The table lists 16 niobium-doped crystals that contain oxygen with their distance to the site's neighbours, substitution energy and change in volume per atom. All values were calculated with PBEsol in VASP.

| crystal | crystal structure | defect | mean distance to neighbours (Å) | substitution energy (eV) | change in volume (%) |
|---|---|---|---|---|---|
| RuO2 | P4_2/mnm | Nb-doped, cell of 24 atoms | 1.99 | −4.7 | 2.06 |
| VCr2O6 | P4_2/mnm | Nb-doped, cell of 36 atoms | 1.96 | −1.1 | 1.94 |
| YVO4 | I4_1/amd | Nb-doped, cell of 36 atoms | 1.83 | −0.2 | 1.57 |
| TiWO5 | Cc | Nb-doped, cell of 28 atoms | 1.99 | −0.1 | 0.43 |
| ZnCdW2O8 | P2 | Nb-doped, cell of 24 atoms | 2.00 | 0.3 | 0.22 |
| LiTaO3 | R3c | Nb-doped, cell of 40 atoms | 1.99 | 0.6 | −0.03 |
| KTaO3 | cubic perovskite | Nb-doped, cell of 40 atoms | 1.99 | 0.6 | −0.03 |
| ScTaSiGeO8 | I-4m2 | Nb-doped, cell of 48 atoms | 2.12 | 0.6 | −0.02 |
| ZnO | wurtzite | Nb-doped, cell of 36 atoms | 1.99 | 0.8 | 2.19 |
| BaSrTi2O6 | Amm2 | Nb-doped, cell of 40 atoms | 1.98 | 1.0 | 0.66 |
| ZrTi2Pb3O9 | Pm | Nb-doped, cell of 30 atoms | 1.97 | 1.5 | 0.77 |
| TiO2 | P3_121 | Nb-doped, cell of 27 atoms | 1.85 | 2.0 | 2.07 |
| Ba2ZrSnO6 | P4/mmm | Nb-doped, cell of 40 atoms | 2.00 | 2.3 | 0.24 |
| Zr3SiO8 | Cmmm | Nb-doped, cell of 24 atoms | 2.06 | 2.5 | −0.92 |
| ZrHfGe2O8 | P422 | Nb-doped, cell of 48 atoms | 2.16 | 3.2 | −0.51 |
| Zr3TiO8 | I-42m | Nb-doped, cell of 48 atoms | 2.15 | 3.2 | −0.59 |

- Among these crystals, the distance to the site's neighbours of Nb-doped ZrHfGe2O8 is largest, namely 2.16 Å. That of Nb-doped YVO4 is smallest, namely 1.83 Å.
- Crystals with a larger distance to the site's neighbours tend to have a smaller change in volume per atom. The rule is not strict.
- Not every pair follows this. Nb-doped ZnO has a distance to the site's neighbours of 1.99 Å, and Nb-doped YVO4 one of 1.83 Å. The change in volume per atom of Nb-doped ZnO is larger, however, at 2.19 % compared with 1.57 %.

The defects are neutral. Their energies refer to atoms exchanged with the pure elements.